We report the electron affinity, band gap, ionisation energy and surface energy of 15 films that contain cadmium, calculated at the PBE level with Quantum ESPRESSO.

```json
[
  {"crystal": "CaCdF4(101)", "crystal structure": "P4/mmm", "film": "12.7 Å", "electron affinity (eV)": 3.9, "band gap (eV)": 4.1, "ionisation energy (eV)": 7.995, "surface energy (J/m²)": 0.344},
  {"crystal": "Zn3Cd2S5(11-20)", "crystal structure": "R3m", "film": "6.0 Å", "electron affinity (eV)": 3.9, "band gap (eV)": 2.1, "ionisation energy (eV)": 6.090, "surface energy (J/m²)": 0.351},
  {"crystal": "ZnCd2Te2S(010)", "crystal structure": "Cm", "film": "4.4 Å", "electron affinity (eV)": 3.5, "band gap (eV)": 2.1, "ionisation energy (eV)": 5.591, "surface energy (J/m²)": 0.178},
  {"crystal": "MgCdSe2(11-20)", "crystal structure": "P3m1", "film": "8.6 Å", "electron affinity (eV)": 4.0, "band gap (eV)": 2.0, "ionisation energy (eV)": 6.058, "surface energy (J/m²)": 0.309},
  {"crystal": "MgZnCdTe3(11-20)", "crystal structure": "P3m1", "film": "9.1 Å", "electron affinity (eV)": 3.7, "band gap (eV)": 1.8, "ionisation energy (eV)": 5.444, "surface energy (J/m²)": 0.225},
  {"crystal": "ZnCd2Te3(11-20)", "crystal structure": "P3m1", "film": "6.9 Å", "electron affinity (eV)": 3.8, "band gap (eV)": 1.5, "ionisation energy (eV)": 5.286, "surface energy (J/m²)": 0.212},
  {"crystal": "CdS(110)", "crystal structure": "zinc blende", "film": "12.5 Å", "electron affinity (eV)": 4.5, "band gap (eV)": 1.5, "ionisation energy (eV)": 5.982, "surface energy (J/m²)": 0.350},
  {"crystal": "ScInCdO4(11-20)", "crystal structure": "R3m", "film": "8.7 Å", "electron affinity (eV)": 4.0, "band gap (eV)": 1.4, "ionisation energy (eV)": 5.481, "surface energy (J/m²)": 0.909},
  {"crystal": "CdTe(110)", "crystal structure": "zinc blende", "film": "9.4 Å", "electron affinity (eV)": 3.9, "band gap (eV)": 1.4, "ionisation energy (eV)": 5.294, "surface energy (J/m²)": 0.197},
  {"crystal": "Cd2HgSeS2(11-20)", "crystal structure": "P3m1", "film": "8.5 Å", "electron affinity (eV)": 4.6, "band gap (eV)": 1.2, "ionisation energy (eV)": 5.793, "surface energy (J/m²)": 0.243},
  {"crystal": "ZnCdO2(11-20)", "crystal structure": "P3m1", "film": "5.2 Å", "electron affinity (eV)": 4.7, "band gap (eV)": 1.1, "ionisation energy (eV)": 5.809, "surface energy (J/m²)": 0.676},
  {"crystal": "MgCd3O4(010)", "crystal structure": "Cm", "film": "8.9 Å", "electron affinity (eV)": 4.8, "band gap (eV)": 1.0, "ionisation energy (eV)": 5.755, "surface energy (J/m²)": 0.784},
  {"crystal": "HgCdTe2(11-20)", "crystal structure": "P3m1", "film": "11.7 Å", "electron affinity (eV)": 4.3, "band gap (eV)": 0.9, "ionisation energy (eV)": 5.162, "surface energy (J/m²)": 0.125},
  {"crystal": "CdHg4Te5(100)", "crystal structure": "I-4m2", "film": "9.4 Å", "electron affinity (eV)": 4.4, "band gap (eV)": 0.7, "ionisation energy (eV)": 5.037, "surface energy (J/m²)": 0.135},
  {"crystal": "LiCdAs(110)", "crystal structure": "half-Heusler", "film": "6.7 Å", "electron affinity (eV)": 3.8, "band gap (eV)": 0.5, "ionisation energy (eV)": 4.304, "surface energy (J/m²)": 0.488}
]
```

As a general tendency, the ionisation energy is higher in crystals whose band gap is larger. The trend does not hold for MgZnCdTe3(11-20) and ZnCdO2(11-20). Although MgZnCdTe3(11-20) has the larger band gap (1.8 eV versus 1.1 eV), its ionisation energy of 5.444 eV is lower than the 5.809 eV of ZnCdO2(11-20). At the two ends of the band gap range sit CaCdF4(101), with 4.1 eV, and LiCdAs(110), with 0.5 eV. The mean band gap comes to 0.9 eV across the 3 crystals that contain mercury, and to 1.7 eV across the others.